### Calculated volume per atom, density and band gap for crystals of space group I4/mmm that contain fluorine

We start from a table of 10 crystals of space group I4/mmm that contain fluorine. The columns give the volume per atom, density and band gap, which were obtained from PBE calculations run in CP2K. The mean atomic mass listed here follows from the formula and does not depend on the calculations.

```
crystal    volume per atom (Å³)  density (g/cm³)  band gap (eV)  mean atomic mass (u)
Na2Li3F5                  10.61             2.53            6.7                 16.18
Na3Li2F5                  11.55             2.56            6.2                 17.78
K2PdF4                    18.14             3.41            0.0                 37.23
Sr2TiN2F2                 15.32             4.48            0.2                 41.30
Cs2CdF4                   22.62             4.76            4.0                 64.89
ZnPb2F6                   14.68             7.46            3.4                 65.97
Cs2RbF3                   27.15             4.16            5.1                 68.05
SrPb2F6                   18.76             6.06            4.5                 68.45
Bi2Cl5F                   37.42             3.41            1.3                 76.78
Cd3Br4F2                  31.64             4.05            1.7                 77.20
```

Reading down the volume per atom column, Bi2Cl5F has the largest value at 37.42 Å³, and Na2Li3F5 has the smallest at 10.61 Å³. Now compare mean atomic mass with volume per atom. On the whole, the crystals with a higher mean atomic mass are also the ones whose volume per atom is larger. Compare ZnPb2F6 and K2PdF4. ZnPb2F6 has the higher mean atomic mass, 65.97 u against 37.23 u. But its volume per atom, 14.68 Å³, is smaller than the 18.14 Å³ of K2PdF4.